Crystals of space group Fmmm: maximum atomic spin moment and formation energy

The numbers below are calculated, not measured: maximum atomic spin moment and formation energy for 12 crystals of space group Fmmm, obtained with PBE in GPAW 26.7.0. The mean atomic mass is listed for reference. It is fixed by the composition, not computed.

| crystal | mean atomic mass (u) | max. spin moment of an atom (μB) | formation energy (eV/atom) |
|---|---|---|---|
| FeCoB | 41.86 | 1.940 | -0.272 |
| FeMoB | 54.20 | 1.891 | -0.195 |
| FeSb2 | 99.79 | 2.194 | 0.184 |
| In2Fe | 95.16 | 2.124 | 0.095 |
| MnFe3Co2Ni2 | 57.22 | 3.119 | -0.002 |
| MnSnBi | 127.54 | 3.104 | 0.137 |
| CoRuB | 56.94 | 1.301 | -0.108 |
| CoNiB | 42.81 | 0.747 | -0.249 |
| CoPdB | 58.72 | 1.103 | 0.011 |
| FeWB | 83.50 | 1.940 | -0.153 |
| MnCoB | 41.56 | 1.209 | -0.306 |
| Ba2CrCuF8 | 45.18 | 3.256 | -2.893 |

There is a general tendency for the formation energy to be higher when the mean atomic mass is higher, but it is a tendency, not a strict rule. Compare FeWB with MnFe3Co2Ni2. Although FeWB has the higher mean atomic mass, 83.50 u against 57.22 u, its formation energy of -0.153 eV/atom is lower than that of MnFe3Co2Ni2, -0.002 eV/atom. A further case is Ba2CrCuF8 against FeCoB. With 45.18 u against 41.86 u, Ba2CrCuF8 has the higher mean atomic mass, but its formation energy is lower: -2.893 eV/atom against -0.272 eV/atom. The formation energy ranges from -2.893 eV/atom for Ba2CrCuF8 up to 0.184 eV/atom for FeSb2.